# A table of crystals of space group Pm and their minimum direct gap, effective electron mass and effective hole mass

This table covers 11 crystals of space group Pm. Its columns show the minimum direct gap, effective electron mass and effective hole mass. Each value is the result of a calculation with r2SCAN, done in GPAW 26.7.0. Before these calculations, the structures had been relaxed with PBEsol.

| crystal | minimum direct gap (eV) | electron mass (mₑ) | hole mass (mₑ) |
|---|---|---|---|
| LaYH2O4 | 4.636 | 0.61 | 2.21 |
| Zn4SeS3 | 2.456 | 0.19 | 0.43 |
| Ga5In3P8 | 1.550 | 0.17 | 0.27 |
| Cd4SeS3 | 1.415 | 0.14 | 0.37 |
| GaIn2BN4 | 1.081 | 0.17 | 0.33 |
| AlGa2InAs4 | 1.036 | 0.06 | 0.14 |
| MgCd3Te2Se2 | 1.000 | 0.13 | 0.34 |
| GeSnS2 | 0.999 | 0.20 | 0.22 |
| ZnCd3Te2Se2 | 0.912 | 0.11 | 0.26 |
| AlGa2InSb4 | 0.690 | 0.04 | 0.10 |
| Cd3HgTe2Se2 | 0.392 | 0.06 | 0.15 |

LaYH2O4 has the largest minimum direct gap in the table, at 4.636 eV. Cd3HgTe2Se2 has the smallest, at 0.392 eV. Sort the crystals by minimum direct gap, and the effective hole mass mostly climbs along with it. AlGa2InAs4 and ZnCd3Te2Se2 go against the trend. The minimum direct gap is 1.036 eV for AlGa2InAs4 and 0.912 eV for ZnCd3Te2Se2. But the effective hole mass is 0.14 mₑ for AlGa2InAs4 and 0.26 mₑ for ZnCd3Te2Se2, so it is smaller for AlGa2InAs4. Not every crystal here may be possible to make. Calculations of this kind cannot settle that, and some of these crystals exist only on paper.